# Record of formation energy and longitudinal speed of sound for crystals that contain lithium

Below: formation energy and longitudinal speed of sound for 16 crystals that contain lithium, as calculated with MACE-MPA-0 in MACE.

```
crystal,formation energy (eV/atom),longitudinal speed of sound (km/s)
LiMgH2 (P4/mmm),-0.065,7.37
LiGaSiO4 (C2/m),-2.394,7.28
LiNi3C (Pm-3m),-0.096,6.45
LiCr4AlS8 (F-43m),-0.859,6.24
Li6SeC (P-6m2),-0.261,5.58
NaLiIr2O6 (R3),-1.185,5.41
Li4MgPbO4 (C2/m),-1.792,5.24
Li2LaIn (Heusler),-0.332,4.48
Li2TaNbO6 (Amm2),-2.622,4.45
LiCdAgSiS4 (I-4),-0.717,4.33
LiCuBi2O6 (R32),-1.127,4.14
LiInS2 (P3m1),-0.864,4.08
Li2LuMg (Heusler),0.073,3.63
LiNiSn2 (P-3m1),-0.242,3.26
LiTbBi (half-Heusler),-0.405,2.77
Li4MgHg3 (Im-3m),-0.305,2.58
```

Li2LuMg came out with the highest formation energy (0.073 eV/atom), while Li2TaNbO6 had the lowest formation energy (-2.622 eV/atom). Comparing the longitudinal speed of sound with the formation energy gave no clear pattern for this set.